The table lists maximum gap near the Fermi level and maximum atomic spin moment for 10 point defects in crystals that contain gallium, all computed with LDA in GPAW. All structures had been relaxed with PBE before these runs.

\begin{tabular}{lrrrr}
\hline
crystal & crystal structure & defect & max. gap near the Fermi level (eV) & max. spin moment of an atom (μB) \\
\hline
YAl2GaN4 & P3m1 & N vacancy (next to 1 Al), cell of 31 atoms & 0.941 & 0.093 \\
Al2Ga3AsP4 & Imm2 & Ga vacancy (next to 1 As and 3 P), cell of 29 atoms & 0.983 & 0.116 \\
Al5GaN6 & P31m & 16.7\% C & 3.033 & 0.171 \\
Al2GaInO6 & R3 & Pb-doped, cell of 40 atoms & 1.363 & 0.197 \\
ZnGa2O4 & spinel & 12.5\% N & 1.597 & 0.218 \\
Ga3AlN4 & P-43m & Ga vacancy, cell of 31 atoms & 1.648 & 0.225 \\
AlGa2N3 & P3m1 & Al vacancy (site 1 of 2), cell of 35 atoms & 1.627 & 0.247 \\
AlGaO3 & Cm & Ga vacancy (6-fold site), cell of 29 atoms & 3.120 & 0.291 \\
GaF3 & R-3c & Ga vacancy, cell of 31 atoms & 3.510 & 0.365 \\
CaGa4O7 & C2/c & Ga vacancy (site 1 of 2), cell of 23 atoms & 1.914 & 0.439 \\
\hline
\end{tabular}

The Ga vacancy in CaGa4O7 tops the table in maximum atomic spin moment with 0.439 μB, while the N vacancy in YAl2GaN4 sits at the bottom with 0.093 μB. The maximum gap near the Fermi level and the maximum atomic spin moment tend to move together: larger maximum gap near the Fermi level, larger maximum atomic spin moment.

One exception is Al5GaN6 with 16.7% C. Its maximum gap near the Fermi level is larger than that of the Al vacancy in AlGa2N3 (3.033 eV vs 1.627 eV), but its maximum atomic spin moment is smaller (0.171 μB vs 0.247 μB). The 7 crystals that contain aluminium have a mean maximum atomic spin moment of 0.191 μB, the others 0.341 μB.